**Calculated band gap and maximum zone-centre phonon frequency without LO shift of crystals of three elements**

Below are band gap and maximum zone-centre phonon frequency without LO shift for 6 crystals of three elements, as obtained from calculations with LDA in GPAW 26.7.0.

```
crystal      structure  band gap (eV)  max. phonon at Γ, no LO shift (cm⁻¹)
BaPb2Bi2         P-3m1            0.0                                 90.81
NiRuSi    half-Heusler            0.0                                295.52
Al2SbAs         Pmn2_1            0.8                                362.87
NbAlRu2         P4/mmm            0.0                                374.67
SrTiO3             R3m            1.9                                557.62
GaAlN2          P4/mmm            1.1                                676.12
```

Crystals with a larger band gap tend to have a higher maximum zone-centre phonon frequency without LO shift as well. Al2SbAs and NbAlRu2 do not follow this tendency. Al2SbAs has the larger band gap (0.8 eV against 0.0 eV), but its maximum zone-centre phonon frequency without LO shift is lower (362.87 cm⁻¹ against 374.67 cm⁻¹).